The table lists the surface energy and mean nearest-neighbour distance of 14 films that contain copper, which I calculated with r2SCAN in the unnamed plane-wave code.

```
crystal          crystal structure    film  surface energy (J/m²)  mean nearest-neighbour distance (Å)
CuAu(11-20)                WC type   5.7 Å                   1.14                               2.5396
Cu4Pd(010)                    I4/m   3.7 Å                   1.75                               2.4780
SrCuAs(11-20)             P6_3/mmc   8.4 Å                   0.94                               2.5799
Sr2CuO3(001)                  Immm   6.3 Å                   0.71                               2.1421
Ba2CuP2O8(001)                C2/m  13.2 Å                   0.37                               1.7344
In4CuAg(100)                  I422  10.2 Å                   0.59                               2.7351
Ni2Cu5(100)                   C2/m   8.2 Å                   2.00                               2.4414
CuAuSn2(11-20)               P-6m2  10.8 Å                   0.78                               2.6167
Ba2Cu3O5(100)                 Cmmm   7.9 Å                   0.72                               2.0053
CuGeAsSe(11-20)                R3m   5.9 Å                   0.57                               2.3741
NiCu(10-10)                   R-3m   5.0 Å                   2.28                               2.4063
Al6CuIrMo(100)                I4mm   8.0 Å                   1.42                               2.4868
Al2Cu2Pt(001)                 C2/m  17.8 Å                   1.64                               2.5015
InCuO2(11-20)                 R-3m  10.1 Å                   1.07                               1.9002
```

Of all entries, NiCu(10-10) shows the highest surface energy, at 2.28 J/m², while the lowest surface energy belongs to Ba2CuP2O8(001), at 0.37 J/m². I find no clear link between the mean nearest-neighbour distance and the surface energy in this set.